Calculated lattice parameter c and volume per atom of crystals of space group P-42m

Below we give the lattice parameter c and volume per atom for 10 crystals of space group P-42m, as calculated with PBEsol in ABINIT. We derive the mean atomic mass from each formula, independently of the calculations.

```
crystal     c (Å)  mean atomic mass (u)  volume per atom (Å³)
ZrHf2TiSe8  6.518                    94                22.490
ZrHf2TiS8   6.187                    63                19.323
LiVCu2S4    5.901                    39                20.781
LiCuS       5.540                    34                13.876
Li2VCuS4    5.289                    32                22.996
Si5Ge2C     5.217                    37                17.650
ZrHf3O8     5.156                    63                10.894
Si5GeC2     5.053                    30                14.712
ZrHf2TiO8   5.032                    52                10.609
Zr2HfTiO8   5.027                    45                10.660
```

The volume per atom and the lattice parameter c follow a common trend: where the volume per atom is larger, the lattice parameter c is usually larger too. Li2VCuS4 and ZrHf2TiS8 illustrate a departure: the volume per atom is 22.996 Å³ for Li2VCuS4 and 19.323 Å³ for ZrHf2TiS8, but the lattice parameter c of Li2VCuS4 (5.289 Å) is smaller than that of ZrHf2TiS8 (6.187 Å). The trend also fails for Si5Ge2C relative to LiCuS. For Si5Ge2C we obtain a volume per atom of 17.650 Å³ and a lattice parameter c of 5.217 Å, and for LiCuS the values are 13.876 Å³ and 5.540 Å. Thus Si5Ge2C has the larger volume per atom but the smaller lattice parameter c. For the 3 entries that contain oxygen, the average lattice parameter c comes to 5.072 Å, while the remaining entries average 5.672 Å. The table spans lattice parameter c values between 5.027 Å, for Zr2HfTiO8, and 6.518 Å, for ZrHf2TiSe8. The series ZrHf2TiO8 5.032 Å, ZrHf2TiS8 6.187 Å, ZrHf2TiSe8 6.518 Å differs in one element only, taken down a group, and shows a lattice parameter c that rises throughout.